### Crystals of three elements: calculated density, volume per atom, maximum zone-centre phonon frequency without LO shift and formation energy

For this exercise we take 10 crystals of three elements and tabulate their density, volume per atom, maximum zone-centre phonon frequency without LO shift and formation energy, values that were calculated with PET-OMat-S using UPET 0.3.1.

```
crystal,structure,density (g/cm³),volume per atom (Å³),"max. phonon at Γ, no LO shift (cm⁻¹)",formation energy (eV/atom)
Hf3Ti2N5,Immm,10.655,10.929,551,-1.7848
Pt4Si3Ge,Cm,12.393,15.697,395,-0.6094
TaGaSe4,Cmmm,6.303,24.877,231,-0.4587
Ti3WSi8,Cm,5.340,14.308,441,-0.4142
Fe5CoB6,Amm2,7.027,7.937,762,-0.3689
NbGa2Ru,I-4m2,8.950,15.465,234,-0.1864
Al6CoAu,P-6m2,5.407,16.038,387,-0.1716
AgAu4Sn,P-6m2,14.609,19.218,132,-0.0378
Fe4Co3Pt,Im-3m,10.044,12.301,290,-0.0298
Si2GeSb4,P2_1/m,4.402,33.186,330,0.3347
```

- The maximum zone-centre phonon frequency without LO shift ranges from 132 cm⁻¹ for AgAu4Sn up to 762 cm⁻¹ for Fe5CoB6.
- Broadly speaking, the crystals with a larger volume per atom are those with a lower maximum zone-centre phonon frequency without LO shift, though the link is a tendency rather than a rule.
- A case that runs against it is Pt4Si3Ge, whose volume per atom of 15.697 Å³ exceeds the 12.301 Å³ of Fe4Co3Pt, while its maximum zone-centre phonon frequency without LO shift of 395 cm⁻¹ is higher than the value for Fe4Co3Pt, 290 cm⁻¹.
- Likewise, Al6CoAu has a larger volume per atom than NbGa2Ru (16.038 Å³ versus 15.465 Å³), but its maximum zone-centre phonon frequency without LO shift is higher, with 387 cm⁻¹ for Al6CoAu compared with 234 cm⁻¹ for NbGa2Ru.